# Calculated mean nearest-neighbour distance, work function, surface energy and density of states near the Fermi level for films with (0001) faces

Listed below are 19 films with (0001) faces together with their mean nearest-neighbour distance, work function, surface energy and density of states near the Fermi level. All values were obtained from PBE calculations performed in VASP 6.6.1.

| crystal | crystal structure | film | mean nearest-neighbour distance (Å) | work function (eV) | surface energy (J/m²) | DOS within 0.2 eV of the Fermi level (states/eV per atom) |
|---|---|---|---|---|---|---|
| Ag2Au(0001) | CdI2 type | 14.5 Å | 2.9208 | 4.57 | 0.8 | 0.3 |
| Ag(0001) | hcp | 14.5 Å | 2.9225 | 4.41 | 0.7 | 0.3 |
| Au(0001) | hcp | 12.2 Å | 2.9215 | 5.29 | 0.7 | 0.3 |
| Mg3Au(0001) | P6_3/mmc | 8.6 Å | 2.7825 | 3.19 | 0.8 | 0.4 |
| In(0001) | P6_3/mmc | 13.8 Å | 3.3638 | 3.86 | 0.3 | 0.6 |
| NbSi2(0001) | P6_222 | 4.4 Å | 2.5852 | 4.35 | 2.1 | 0.6 |
| Tc(0001) | hcp | 8.8 Å | 2.5873 | 4.66 | 2.2 | 0.7 |
| Ti2O3(0001) | R-3c | 9.3 Å | 1.9469 | 3.19 | 1.5 | 1.1 |
| Hf3Sb(0001) | P6_3/mmc | 5.2 Å | 2.9956 | 4.01 | 1.2 | 1.1 |
| Hf(0001) | hcp | 12.6 Å | 3.0334 | 4.39 | 1.7 | 1.1 |
| Mn3Ge(0001) | P6_3/mmc | 4.2 Å | 2.4779 | 4.59 | 1.9 | 1.2 |
| Ru(0001) | hcp | 8.6 Å | 2.6038 | 5.01 | 2.7 | 1.3 |
| Fe2Ni9Pt(0001) | P-3m1 | 6.2 Å | 2.5189 | 5.05 | 2.1 | 1.3 |
| WMo3(0001) | R-3m | 3.7 Å | 2.4648 | 4.08 | 3.1 | 1.5 |
| NiIr2(0001) | CdI2 type | 6.4 Å | 2.5711 | 5.56 | 2.0 | 1.6 |
| Zr(0001) | hcp | 7.7 Å | 3.1092 | 4.20 | 1.6 | 1.8 |
| Sc3Cd(0001) | P6_3/mmc | 10.4 Å | 3.1326 | 3.70 | 1.2 | 1.9 |
| La(0001) | hcp | 18.2 Å | 3.6461 | 3.17 | 0.7 | 2.1 |
| Ti(0001) | hcp | 7.0 Å | 2.7933 | 4.42 | 2.0 | 2.2 |

Of the crystals listed, WMo3(0001) has the highest surface energy (3.1 J/m²) and In(0001) the lowest (0.3 J/m²). As a tendency, the surface energy is lower for crystals whose mean nearest-neighbour distance is larger. Ru(0001) and Ti2O3(0001) run against the tendency: with a mean nearest-neighbour distance of 2.6038 Å against 1.9469 Å, Ru(0001) has the larger mean nearest-neighbour distance, whereas its surface energy, 2.7 J/m² against 1.5 J/m², is higher. A similar mean nearest-neighbour distance does not imply a similar surface energy: Mn3Ge(0001) (2.4779 Å, 1.9 J/m²) and WMo3(0001) (2.4648 Å, 3.1 J/m²) are an example.